**Calculated values of volume per atom and effective electron mass for crystals that contain germanium**

The table below gives the volume per atom and effective electron mass for 10 crystals that contain germanium. All values were obtained from RPBE calculations carried out in VASP.

```
crystal     structure  volume per atom (Å³)  electron mass (mₑ)
MgGeN2         P2_1/c                 13.16                0.24
Si22GeSn           P1                 21.46                0.29
SiGeN2O            Cm                 13.45                0.46
GeC              R-3m                 12.86                0.32
GeTe        rock salt                 28.00                0.06
ZrHfGe2O8       I-4m2                 12.37                0.47
ZrHfGeSnO8        I-4                 11.49                0.48
Ge2SnO6          C222                 19.13                0.38
ZrHfSiGeO8      I-4m2                 11.85                0.63
HfTiGe2O8        Immm                 11.02                0.44
```

In general, the effective electron mass decreases as the volume per atom increases, so that a larger volume per atom mostly goes with a smaller effective electron mass. For SiGeN2O and GeC the trend is reversed: SiGeN2O has the larger volume per atom of the two (13.45 Å³ against 12.86 Å³), while its effective electron mass is larger (0.46 mₑ against 0.32 mₑ). The largest effective electron mass in the table belongs to ZrHfSiGeO8 (0.63 mₑ) and the smallest effective electron mass to GeTe (0.06 mₑ).